Calculated maximum gap near the Fermi level, change in volume per atom and distance to the site's neighbours for point defects in crystals that contain calcium

The following table gives maximum gap near the Fermi level, change in volume per atom and distance to the site's neighbours for 9 point defects in crystals that contain calcium, as calculated by GPAW 26.7.0 at the r2SCAN level.

\begin{tabular}{lrrrrr}
\hline
crystal & crystal structure & defect & max. gap near the Fermi level (eV) & change in volume (\%) & mean distance to neighbours (Å) \\
\hline
CaCl2 & Pnnm & 25\% Sb & 2.0 & 3.587 & 2.8791 \\
SrCa4S5 & R-3m & Br-doped, cell of 30 atoms & 2.9 & 0.567 & 3.0310 \\
Na3CaYSe4 & P-43m & Lu-doped, cell of 36 atoms & 3.0 & -0.626 & 2.7229 \\
SrCa3F8 & Pm-3m & 12.5\% O & 4.5 & 1.363 & 2.6240 \\
CaSb2O6 & P-31m & 16.7\% N & 1.8 & 2.112 & 2.0671 \\
CaH2CClO3 & C2/m & Te-doped, cell of 32 atoms & 1.9 & 4.064 & 2.3395 \\
CaTe2 & Pa-3 & As-doped, cell of 24 atoms & 1.4 & -1.047 & 2.5477 \\
Ca2Ge & Pnma & 25\% As & 0.9 & -0.139 & 3.2273 \\
CaC2 & C2/c & 25\% N & 2.0 & -5.857 & 1.2134 \\
\hline
\end{tabular}

The largest value of maximum gap near the Fermi level belongs to SrCa3F8 with 12.5% O (4.5 eV), the smallest to Ca2Ge with 25% As (0.9 eV). No clear dependence of maximum gap near the Fermi level on distance to the site's neighbours is apparent in these data.